**Sheets that contain lead: mean nearest-neighbour distance, electron affinity, layer spacing and band gap**

The table below lists mean nearest-neighbour distance, electron affinity, layer spacing and band gap for 8 sheets that contain lead, calculated with r2SCAN+rVV10 in VASP 6.6.1.

<table>
<tr><th>crystal</th><th>form</th><th>mean nearest-neighbour distance (Å)</th><th>electron affinity (eV)</th><th>layer spacing (Å)</th><th>band gap (eV)</th></tr>
<tr><td>SnPbO2</td><td>2 layers</td><td>2.231</td><td>2.84</td><td>5.0697</td><td>1.6</td></tr>
<tr><td>PbSe</td><td>3 layers</td><td>2.811</td><td>3.25</td><td>5.9937</td><td>1.3</td></tr>
<tr><td>PbI2</td><td>3 layers</td><td>3.233</td><td>3.74</td><td>7.1095</td><td>2.7</td></tr>
<tr><td>PbPTe3</td><td>2 layers</td><td>2.577</td><td>4.08</td><td>7.1497</td><td>1.2</td></tr>
<tr><td>PbBr2</td><td>3 layers</td><td>3.031</td><td>4.16</td><td>6.5222</td><td>3.0</td></tr>
<tr><td>PbIF</td><td>2 layers</td><td>2.817</td><td>4.26</td><td>9.1083</td><td>2.5</td></tr>
<tr><td>PbSb2Te4</td><td>2 layers</td><td>3.087</td><td>4.29</td><td>14.1866</td><td>0.6</td></tr>
<tr><td>PbBi2Te4</td><td>2 layers</td><td>3.133</td><td>4.35</td><td>14.3259</td><td>0.9</td></tr>
</table>

There is a tendency for layer spacing and electron affinity to go up together, with some exceptions. PbI2 and PbBr2 go against this tendency. PbI2 has the larger layer spacing (7.1095 Å against 6.5222 Å), yet its electron affinity is smaller (3.74 eV against 4.16 eV). Of all entries, PbBi2Te4 shows the largest layer spacing (14.3259 Å) and SnPbO2 the smallest (5.0697 Å). For the 3 entries that contain tellurium, the mean layer spacing is 11.8874 Å. The remaining entries give 6.7607 Å.